# A comparison of volume per atom, formation energy and density among crystals of space group R-3m that contain oxygen

The table below lists the volume per atom, formation energy and density of 15 crystals of space group R-3m that contain oxygen, calculated with SevenNet-l3i5+D3(BJ) in SevenNet 0.13.0. The mean atomic mass is not a calculated result. It follows directly from the chemical formula.

| crystal | mean atomic mass (u) | volume per atom (Å³) | formation energy (eV/atom) | density (g/cm³) |
|---|---|---|---|---|
| Tl2O | 141.6 | 23.11 | −0.610 | 10.17 |
| SnSiO4 | 35.1 | 22.14 | −1.824 | 2.63 |
| Cs2CdSe2O6 | 57.5 | 19.10 | −1.338 | 5.00 |
| CsNaI2O8 | 44.8 | 18.57 | −0.791 | 4.01 |
| AgBiO2 | 87.2 | 18.50 | −0.771 | 7.83 |
| Ba3Nb2O8 | 55.8 | 17.70 | −2.882 | 5.24 |
| RbNaI2O8 | 40.9 | 17.48 | −0.784 | 3.88 |
| KNaI2O8 | 37.0 | 16.88 | −0.775 | 3.64 |
| BiOF | 81.3 | 15.42 | −1.911 | 8.76 |
| ScAuO2 | 68.5 | 13.89 | −2.245 | 8.18 |
| ScAgO2 | 46.2 | 13.85 | −2.316 | 5.54 |
| LiScO2 | 21.0 | 12.36 | −2.908 | 2.82 |
| Zn2AlIn3O8 | 45.0 | 12.19 | −1.805 | 6.13 |
| Y4HfTi3O14 | 41.0 | 12.11 | −3.448 | 5.62 |
| Sc3Zn2AlO8 | 30.0 | 11.35 | −2.867 | 4.40 |

The formation energy ranges from −3.448 eV/atom for Y4HfTi3O14 to −0.610 eV/atom for Tl2O. In this set, a higher formation energy generally comes with a larger volume per atom, although the relation is not strict. Compare Zn2AlIn3O8 and Ba3Nb2O8. The formation energy of Zn2AlIn3O8 (−1.805 eV/atom) is higher than that of Ba3Nb2O8 (−2.882 eV/atom), but the volume per atom of Zn2AlIn3O8 (12.19 Å³) is smaller than that of Ba3Nb2O8 (17.70 Å³).